The following data cover 16 crystals of space group Pm that contain sulfur. Their minimum direct gap and lattice parameter b were calculated with PBE, using CP2K. The column of mean atomic mass follows directly from each formula rather than from the calculations. The calculations do not indicate whether all the crystals can be prepared, and some have so far existed only on paper.

| crystal | minimum direct gap (eV) | b (Å) | mean atomic mass (u) |
|---|---|---|---|
| K2Y2S3O | 2.36 | 3.90 | 46 |
| Zn4Se3S | 1.24 | 4.00 | 66 |
| Cs2Y2S3O | 2.04 | 3.97 | 69 |
| Cd3HgSe2S2 | 0.23 | 4.32 | 95 |
| Y2Tl2S3O | 1.83 | 3.87 | 87 |
| Ge2TeS | 0.22 | 4.01 | 76 |
| Pb2TeS | 0.60 | 4.44 | 144 |
| Cd8Te3Se2S3 | 0.34 | 4.45 | 96 |
| Sn2TeS | 0.66 | 4.34 | 99 |
| Cd4Se3S | 0.58 | 4.34 | 90 |
| Zr3HfS8 | 1.23 | 3.81 | 59 |
| Cd3PbSe2S2 | 1.31 | 4.38 | 96 |
| ZnCd3Se2S2 | 0.58 | 4.19 | 78 |
| Rb2Y2S3O | 2.30 | 3.93 | 58 |
| Zn8Te3Se2S3 | 0.79 | 4.12 | 72 |
| GaInTeS | 1.13 | 4.11 | 86 |

Where the lattice parameter b is larger, the mean atomic mass is generally higher too. Compare Zn4Se3S with Y2Tl2S3O: the lattice parameter b is 4.00 Å for Zn4Se3S and 3.87 Å for Y2Tl2S3O, so larger for Zn4Se3S, whereas the mean atomic mass of Zn4Se3S, 66 u, is lower than that of Y2Tl2S3O, 87 u. The mean lattice parameter b is 3.92 Å for the 4 crystals that contain yttrium and 4.21 Å for the remainder.